The densities of states near the Fermi level listed here for 9 crystals of four elements are calculated values. We obtained them with WC in FLEUR. All crystal structures were first relaxed with r2SCAN, and the calculations were then done on those structures. Unlike the other columns, the mean atomic mass does not come from the calculations but from the formula of each crystal.

```
crystal            DOS within 0.2 eV of the Fermi level (states/eV per atom)  mean atomic mass (u)
CoNiPdPt (P2/m)                                                         1.34                   105
Cd4SnSe3S2 (R-3m)                                                       0.12                    87
TiTaV2Ge2 (P4mm)                                                        0.45                    79
HfTiRu2N2 (Pm)                                                          0.44                    76
WMoSi3Ge (Amm2)                                                         0.10                    73
HfTiWSi6 (P2)                                                           0.25                    64
TaNb3VN5 (R3m)                                                          0.56                    58
KLaNb2O6 (I-42m)                                                        0.29                    46
SrCaRu2O6 (I-42m)                                                       0.53                    43
```

The density of states near the Fermi level ranges from 0.10 states/eV per atom for WMoSi3Ge to 1.34 states/eV per atom for CoNiPdPt. Within this set, there is no clear link between mean atomic mass and density of states near the Fermi level.